**Volume per atom and Fermi velocity of crystals of two elements**

The following table contains volume per atom and Fermi velocity for 20 crystals of two elements. The values were calculated with Quantum ESPRESSO at the PW91 level.

| crystal | volume per atom (Å³) | mean Fermi velocity (×10⁵ m/s) |
|---|---|---|
| SrTl (CsCl type) | 34.37 | 7.7 |
| ScAg (CsCl type) | 20.19 | 4.4 |
| LiCd (Fd-3m) | 19.02 | 10.1 |
| CoSi2 (fluorite) | 12.86 | 7.4 |
| BaC2 (P6/mmm) | 12.66 | 7.8 |
| LiAl (Fd-3m) | 16.16 | 5.5 |
| TiSi (Cmmm) | 14.67 | 4.3 |
| TaW (R-3m) | 17.57 | 5.6 |
| Ru2N (R-3m) | 11.19 | 4.3 |
| SiC (rock salt) | 8.39 | 5.0 |
| InIr (CsCl type) | 17.17 | 3.2 |
| Pt3Sn (Cu3Au type) | 16.77 | 3.0 |
| BAs (NiAs type) | 12.69 | 11.0 |
| TaSi2 (I4/mmm) | 14.85 | 7.6 |
| CdAg (CsCl type) | 19.30 | 15.6 |
| VAl3 (I4/mmm) | 14.73 | 2.1 |
| LaGa2 (P6/mmm) | 24.07 | 4.7 |
| NbP (NiAs type) | 16.27 | 3.5 |
| TaB2 (P6/mmm) | 9.22 | 8.6 |
| CuBi (NiAs type) | 21.89 | 8.6 |

For these crystals, the volume per atom cannot be judged from the Fermi velocity, as no clear trend is seen. The volume per atom ranges from 8.39 Å³ for SiC to 34.37 Å³ for SrTl.